Below are maximum shift of a host atom, maximum atomic spin moment and outward shift of the neighbours of 6 oxygen vacancies. None of the values is measured. They were computed in Quantum ESPRESSO 7.5 with PBEsol.

| crystal | crystal structure | defect | max. shift of a host atom (Å) | max. spin moment of an atom (μB) | mean outward shift of neighbours (Å) |
|---|---|---|---|---|---|
| TaVO4 | Cmmm | O vacancy (next to 2 Ta and 1 V), cell of 23 atoms | 0.106 | 1.35 | -0.1 |
| Cr2CoO4 | spinel | O vacancy, cell of 27 atoms | 0.217 | 2.31 | -0.1 |
| MnSnO4 | P2/m | O vacancy (3-fold site), cell of 23 atoms | 0.140 | 2.47 | -0.1 |
| KMnO2 | Pnma | O vacancy (5-fold site), cell of 31 atoms | 0.225 | 2.91 | 0.0 |
| FeH2SO5 | C2/c | O vacancy (next to 2 H), cell of 35 atoms | 0.810 | 3.37 | -0.7 |
| La2CrFeO6 | R-3 | O vacancy, cell of 29 atoms | 0.342 | 3.47 | -0.1 |

- No crystal here exceeds the O vacancy in FeH2SO5 in maximum shift of a host atom, at 0.810 Å. None falls below the O vacancy in TaVO4, at 0.106 Å.
- The trend is positive. A larger maximum atomic spin moment usually comes with a larger maximum shift of a host atom.
- The O vacancy in MnSnO4 goes against this trend. Its maximum atomic spin moment is larger than that of the O vacancy in Cr2CoO4, 2.47 μB against 2.31 μB. Yet its maximum shift of a host atom is smaller, 0.140 Å against 0.217 Å.